**Calculated electron affinity, mean nearest-neighbour distance and surface energy for films that contain bismuth**

Below, electron affinity, mean nearest-neighbour distance and surface energy for 6 films that contain bismuth. All of it was calculated in the unnamed plane-wave code at the LDA level.

| crystal | crystal structure | film | electron affinity (eV) | mean nearest-neighbour distance (Å) | surface energy (J/m²) |
|---|---|---|---|---|---|
| ZnBi(001) | Pbca | 8.2 Å | 4.24 | 2.578 | 0.3 |
| AlGaBiAs(11-20) | R3m | 8.4 Å | 4.11 | 2.504 | 0.5 |
| Ga2BiAs(11-20) | R3m | 4.2 Å | 3.93 | 2.459 | 0.5 |
| BaBiClO2(100) | Cmcm | 5.8 Å | 3.96 | 2.390 | 0.9 |
| YBiTeO2(100) | I4mm | 7.8 Å | 2.93 | 2.331 | 0.9 |
| Bi2SeO2(100) | I4/mmm | 3.9 Å | 3.68 | 2.252 | 0.6 |

A larger mean nearest-neighbour distance usually comes with a larger electron affinity here, with some exceptions. Ga2BiAs(11-20) breaks this: its mean nearest-neighbour distance is larger than that of BaBiClO2(100), 2.459 Å against 2.390 Å, yet its electron affinity is smaller, 3.93 eV against 3.96 eV.